Below are 16 crystals of space group R3m. Their mean nearest-neighbour distance and density come from MACE-MPA-0 calculations run in MACE. The mean atomic mass is read off the formula, so it does not depend on the calculations. Calculations of this kind do not show whether all of these crystals can be made. Some of them exist only on paper.

```
crystal,mean atomic mass (u),mean nearest-neighbour distance (Å),density (g/cm³)
Lu2NiPtSb2,141.21,2.731,10.77
CoNiPd2,82.62,2.579,10.23
SrHf3O6,71.91,2.145,8.99
SnPbO3,74.78,2.134,8.63
HgZnTe2,130.29,2.739,6.50
CuBiSe2,107.62,2.576,6.49
CdSnO2,65.78,2.187,6.45
MgPbSeS,85.63,2.800,5.94
GeSnSb2,108.72,2.814,5.52
Cd2TeSe,107.85,2.746,5.36
SiGe2Sn,73.01,2.494,4.80
B4As3N,35.25,1.900,4.79
Ga7Sb3P4,69.80,2.452,4.74
Zn3Cd2Se2S3,67.51,2.450,4.67
AlAsO3,29.98,1.848,4.15
AlBAs2,46.91,2.204,4.11
```

The highest density in the set belongs to Lu2NiPtSb2 at 10.77 g/cm³, the lowest to AlBAs2 at 4.11 g/cm³. On the whole, the mean atomic mass rises with the density: where the density is higher, the mean atomic mass tends to be higher too.

Compare SrHf3O6 and GeSnSb2: the density is 8.99 g/cm³ for SrHf3O6 and 5.52 g/cm³ for GeSnSb2, while the mean atomic mass is 71.91 u and 108.72 u. So here the higher density goes with the lower mean atomic mass. Compared with SrHf3O6, the crystal GeSnSb2 is less dense despite its heavier atoms. The explanation lies in the volume per atom, 32.72 Å³ for GeSnSb2 and 13.29 Å³ for SrHf3O6. Density divides the mean atomic mass by this volume, so the roomier packing gives the lower value. With a density of 6.50 g/cm³ for HgZnTe2 and 6.45 g/cm³ for CdSnO2, the two are close in density. Their mean atomic masses, 130.29 u and 65.78 u, are not.